### Crystals that contain tellurium compared by mean nearest-neighbour distance and band gap

Below are 11 crystals that contain tellurium. The mean nearest-neighbour distance and band gap shown for them are HSE06 results from VASP.

```
crystal        structure  mean nearest-neighbour distance (Å)  band gap (eV)
Ca2TeS              R-3m                               2.9737           2.19
MgHg2PbTe4           R3m                               2.8642           0.83
MgTe            P4_2/mnm                               2.7794           3.26
Cu2HgSnTe4          Ama2                               2.6561           0.46
Zn2AlCuTe4           I-4                               2.6151           2.03
CdCu2SiTe4           I-4                               2.5950           1.40
Al3CuAs2Te2        P-4m2                               2.5140           1.62
In2Cu2Te3S            C2                               2.4849           1.03
Ga6Cu2AsP3Te4       Fmm2                               2.4618           1.13
Ga2TeSe2              P1                               2.4322           2.05
AlGaTeSeS             Cc                               2.3769           2.85
```

Sorting by band gap does not sort the mean nearest-neighbour distance. The two look unrelated in this set of crystals. Now split the table. 6 crystals contain copper. Their mean band gap is 1.28 eV. The others average 2.24 eV. MgTe has the largest band gap here, 3.26 eV. Cu2HgSnTe4 has the smallest, 0.46 eV.